### Crystals of three elements: calculated degrees of spin polarisation near the Fermi level

I ran PBE calculations in CP2K for 7 crystals of three elements, and the table gives the resulting degrees of spin polarisation near the Fermi level. The structures were not relaxed in these runs, as that had already been done with PBEsol. I took the mean atomic mass directly from the formula, as it did not come out of the calculations.

```
crystal,structure,degree of spin polarisation (%),mean atomic mass (u)
VWSi,half-Heusler,13.1,87.6
BaRuO3,cubic perovskite,1.0,57.3
Mg3Fe3As4,P-43m,44.7,54.0
CdCoO2,Pmc2_1,82.4,50.8
NbCrO4,Cmmm,92.3,34.8
MnFeB2,P2_1/m,56.5,33.1
VSi4C5,Imm2,95.8,22.3
```

The degree of spin polarisation near the Fermi level ranged from 1.0 % for BaRuO3 up to 95.8 % for VSi4C5. The mean atomic mass and the degree of spin polarisation near the Fermi level tended to move in opposite directions: where the mean atomic mass was higher, the degree of spin polarisation near the Fermi level was mostly lower. One exception was VWSi: its mean atomic mass was higher than that of BaRuO3 (87.6 u against 57.3 u), yet its degree of spin polarisation near the Fermi level was higher (13.1 % against 1.0 %).